For each of 9 crystals that contain calcium, the table gives the shear modulus, volume per atom, elastic constant C12 and maximum zone-centre phonon frequency without LO shift as calculated with rigid-ion Morse in LAMMPS.

```
crystal        structure  shear modulus (GPa)  volume per atom (Å³)  C12 (GPa)  max. phonon at Γ, no LO shift (cm⁻¹)
CaSc2ZrO6             R3                 80.0                 12.63      141.0                                765.57
Ca6Ti2ZnCoO12        R32                 57.4                 12.14       93.4                                801.48
BaCaSn2O6          Fm-3m                 93.4                 13.52       90.3                                874.07
Ca2ZrSnO6         P4/mmm                 95.2                 13.50      148.4                                978.75
Ca2SiGeO6          Fm-3m                114.9                 10.08      183.9                                999.87
CaMgFe4O8            R3m                 59.9                 10.96      125.6                                819.18
Ca3ZrTi2O9        P4/mmm                103.8                 12.41       89.1                               1117.89
Ba2CaSn3O9        P4/mmm                 90.0                 13.67       97.2                                798.40
Ca4ZnO5             R-3m                 54.4                 12.68      103.9                                634.27
```

Extremes of maximum zone-centre phonon frequency without LO shift: maximum 1117.89 cm⁻¹ (Ca3ZrTi2O9), minimum 634.27 cm⁻¹ (Ca4ZnO5). The table shows a broad positive relation between maximum zone-centre phonon frequency without LO shift and shear modulus: a higher maximum zone-centre phonon frequency without LO shift usually accompanies a higher shear modulus. A deviation: Ca6Ti2ZnCoO12 has maximum zone-centre phonon frequency without LO shift 801.48 cm⁻¹ and shear modulus 57.4 GPa, while CaSc2ZrO6 has maximum zone-centre phonon frequency without LO shift 765.57 cm⁻¹ and shear modulus 80.0 GPa. Although the maximum zone-centre phonon frequency without LO shift of Ca6Ti2ZnCoO12 is higher, its shear modulus is lower. Crystals that contain zirconium (3 in the table) average 954.07 cm⁻¹ in maximum zone-centre phonon frequency without LO shift, against 821.21 cm⁻¹ for the others. These results do not establish that every crystal listed can be made. Some of the crystals exist only on paper.